The table below lists the volume per atom, estimated Vickers hardness and Debye temperature of 21 crystals that contain antimony, calculated with SevenNet-l3i5 in SevenNet.

| crystal | structure | volume per atom (Å³) | estimated Vickers hardness (GPa) | elastic Debye temperature (K) |
|---|---|---|---|---|
| GaInSb2 | P3m1 | 33.236 | 2.18 | 170 |
| Al5GaSb3As3 | Pm | 27.128 | 3.49 | 265 |
| Ga4Sb2AsP | Pm | 25.558 | 3.95 | 255 |
| Ga4Sb2AsP | R3m | 25.510 | 3.75 | 248 |
| Ga7Sb2As5 | R3m | 25.340 | 3.94 | 254 |
| In6SbAs3P2 | Pm | 29.600 | 3.47 | 227 |
| Ga4In4SbAs6P | Pm | 27.085 | 3.71 | 242 |
| AlGa2In5Sb5P3 | Pm | 30.127 | 2.94 | 212 |
| AlGaIn2Sb4 | R3m | 33.401 | 2.20 | 176 |
| Al4In4SbAs3P4 | Cm | 25.702 | 4.57 | 302 |
| In8Sb6AsP | Imm2 | 34.405 | 2.24 | 172 |
| Al7SbAs2P4 | Cm | 22.715 | 5.11 | 391 |
| AlIn5Sb2As4 | C222 | 30.684 | 2.82 | 203 |
| Ga6InSb5P2 | R3m | 27.511 | 2.97 | 215 |
| Al3SbAs2 | Cm | 26.063 | 3.99 | 298 |
| Al5GaSbAs5 | Pm | 24.816 | 4.39 | 311 |
| In2SbAs | P3m1 | 33.007 | 2.38 | 179 |
| AlGa2Sb2As | P3m1 | 27.838 | 3.03 | 224 |
| Ga5SbAs3P | R3m | 24.190 | 4.37 | 277 |
| Ga2In2SbAs3 | R3m | 28.326 | 3.00 | 213 |
| GaInSb2 | R3m | 33.321 | 2.19 | 171 |

The estimated Vickers hardness and the Debye temperature tend to increase together: crystals with a higher estimated Vickers hardness mostly show a higher Debye temperature. Ga4Sb2AsP (R3m) departs from this tendency: its estimated Vickers hardness is higher than that of Al5GaSb3As3 (3.75 GPa against 3.49 GPa), yet its Debye temperature is lower (248 K against 265 K).

A mean Debye temperature of 207 K is found for the 12 crystals that contain indium, compared with 280 K for the rest of the table. The Debye temperature ranges from 170 K for GaInSb2 (P3m1) to 391 K for Al7SbAs2P4.